# Band gap and mean nearest-neighbour distance of crystals that contain sulfur

The table lists 13 crystals that contain sulfur. For each one it gives the band gap and mean nearest-neighbour distance. All values were calculated with PBEsol in GPAW 26.7.0.

| crystal | structure | band gap (eV) | mean nearest-neighbour distance (Å) |
|---|---|---|---|
| GaAgTeS | R3m | 0.00 | 2.403 |
| KCu3S2 | C2/m | 0.44 | 2.408 |
| GeSnTeS | R3m | 0.18 | 2.788 |
| CdPb2SeS2 | I4/mmm | 0.00 | 2.777 |
| CaMnSeS | Cm | 0.50 | 2.665 |
| ZrCuAgHgS4 | I-4 | 0.61 | 2.358 |
| TaS | I4_1md | 0.00 | 2.486 |
| ZrHf2TiS8 | I-42m | 0.58 | 2.425 |
| Al2TeS | P4/mmm | 0.00 | 2.750 |
| Zn4S3O | Cm | 0.68 | 2.150 |
| Mg2SeS | Pmmn | 1.91 | 2.613 |
| Sr4SeS3 | Pm-3m | 2.25 | 3.019 |
| HfTiS2O2 | Cmmm | 0.00 | 2.162 |

In this table, mean nearest-neighbour distance and band gap show no clear relation. The mean nearest-neighbour distance is largest for Sr4SeS3 (3.019 Å) and smallest for Zn4S3O (2.150 Å).